Calculations with PBE in GPAW have given us the formation energy, density and volume per atom of 10 crystals that contain aluminium, which are set out in the table below. No calculation stands behind the mean atomic mass, which we obtained from the formula of each crystal.

| crystal | formation energy (eV/atom) | mean atomic mass (u) | density (g/cm³) | volume per atom (Å³) |
|---|---|---|---|---|
| Al8Si2GeC3 (Cm) | 0.143 | 27 | 2.80 | 16.12 |
| TiAl4Cu (P4/nmm) | 0.035 | 37 | 3.32 | 18.28 |
| Al2Cu (CdI2 type) | −0.105 | 39 | 4.39 | 14.82 |
| Zr2AlAgO6 (P4/mmm) | −2.022 | 41 | 5.15 | 13.32 |
| Al2CoNi (Pmm2) | −0.353 | 43 | 5.72 | 12.46 |
| Zr4AlN3 (P6_3/mmc) | −1.455 | 54 | 6.33 | 14.22 |
| Lu2Y3AlO9 (P31m) | −3.372 | 53 | 6.60 | 13.21 |
| ZrAlCu2 (Heusler) | −0.373 | 61 | 6.67 | 15.28 |
| Al2NiPtRu (I4mm) | −0.312 | 82 | 9.79 | 13.87 |
| AlCu2Ir (Cmmm) | −0.149 | 87 | 10.76 | 13.36 |

The largest volume per atom in the table belongs to TiAl4Cu (18.28 Å³), and the smallest to Al2CoNi (12.46 Å³). Looking across the table, the volume per atom and the formation energy mostly move together, so that a larger volume per atom usually comes with a higher formation energy. Against this trend, ZrAlCu2 combines a larger volume per atom than AlCu2Ir (15.28 Å³ versus 13.36 Å³) with a formation energy that is lower (−0.373 eV/atom versus −0.149 eV/atom). For the rest of the table the mean volume per atom is 13.87 Å³, whereas for the 4 crystals that contain copper it is 15.44 Å³.